Here we have 8 crystals that contain sulfur. Their maximum zone-centre phonon frequency without LO shift and formation energy were computed with PET-MAD-S 1.6, using UPET 0.3.1.

\begin{tabular}{lrrr}
\hline
crystal & structure & max. phonon at Γ, no LO shift (cm⁻¹) & formation energy (eV/atom) \\
\hline
Be2AlCuS4 & I-42m & 565.90 & -1.104 \\
HfTa2SnS4 & P-6m2 & 408.65 & -0.935 \\
V2SeS & Imm2 & 339.04 & -0.726 \\
Pb3Te2S & I4/mmm & 165.24 & -0.536 \\
NaCu2SbS4 & I-42m & 345.92 & -0.516 \\
In2TeS & Fmmm & 309.45 & -0.471 \\
HgGeTeS & P4/mmm & 158.78 & -0.001 \\
As3Se2S & P-3m1 & 198.72 & 0.238 \\
\hline
\end{tabular}

If you compare crystals two at a time, the one with the higher maximum zone-centre phonon frequency without LO shift mostly has the lower formation energy. The tendency does not hold for In2TeS compared with Pb3Te2S. Although the maximum zone-centre phonon frequency without LO shift of In2TeS is higher, at 309.45 cm⁻¹ against 165.24 cm⁻¹, its formation energy of -0.471 eV/atom is higher than the -0.536 eV/atom of Pb3Te2S. The formation energy runs from -1.104 eV/atom for Be2AlCuS4 up to 0.238 eV/atom for As3Se2S.